Table of formation energy, volume per atom and density for crystals that contain barium

Ran 8 crystals that contain barium in SIESTA with PBEsol. The table lists the resulting formation energy, volume per atom and density. Mean atomic mass was taken from the chemical formula. No calculation involved.

| crystal | structure | mean atomic mass (u) | formation energy (eV/atom) | volume per atom (Å³) | density (g/cm³) |
|---|---|---|---|---|---|
| Ba2TiVS6 | P-3m1 | 56.58 | −1.8233 | 21.31 | 4.409 |
| BaSb2 | P2_1/m | 126.95 | −0.8145 | 34.16 | 6.170 |
| BaSnSeO2 | P4/mmm | 73.40 | −1.5363 | 19.66 | 6.199 |
| BaFe2Se3 | Cmcm | 80.99 | −0.7570 | 21.56 | 6.238 |
| Ba3In2O6 | I4/mmm | 67.06 | −2.3418 | 17.37 | 6.412 |
| Ba3PbO | Pm-3m | 127.04 | −1.5750 | 32.02 | 6.588 |
| Ba2NbSnO6 | P4/mmm | 58.23 | −2.6836 | 14.46 | 6.687 |
| Ba2MoO4 | I4/mmm | 62.09 | −2.6786 | 15.28 | 6.749 |

BaSb2 has the largest volume per atom in the table, 34.16 Å³. Ba2NbSnO6 has the smallest, 14.46 Å³. Where the formation energy is higher, the volume per atom is mostly larger as well. Not all pairs follow. For BaSnSeO2, formation energy is −1.5363 eV/atom and volume per atom is 19.66 Å³. For Ba2TiVS6, formation energy is −1.8233 eV/atom and volume per atom is 21.31 Å³. So the higher formation energy comes with the smaller volume per atom here.